Effective electron mass and formation energy for crystals that contain lead

This table holds calculated effective electron mass and formation energy for 8 crystals that contain lead. The method is revPBE, and the program is GPAW.

```
crystal           structure  electron mass (mₑ)  formation energy (eV/atom)
HfAl2PbO6            P4/mmm               0.509                     -2.2439
LaPb2PO6              Fm-3m               0.328                     -1.6978
MgPbSeS                 R3m               0.297                     -0.8470
MgPb2SeS2              Immm               0.242                     -0.7187
MgPbTeSe                R3m               0.233                     -0.6985
RbPbI3     cubic perovskite               0.195                     -1.0223
TlPbI3     cubic perovskite               0.190                     -0.6214
Pb4TeSe2S            I4/mmm               0.141                     -0.4710
```

The effective electron mass is mostly smaller where the formation energy is higher. MgPb2SeS2 and RbPbI3 break the pattern. The formation energy of MgPb2SeS2 is higher (-0.7187 eV/atom against -1.0223 eV/atom), but its effective electron mass is larger (0.242 mₑ against 0.195 mₑ). Effective electron mass ranges from 0.141 mₑ for Pb4TeSe2S to 0.509 mₑ for HfAl2PbO6.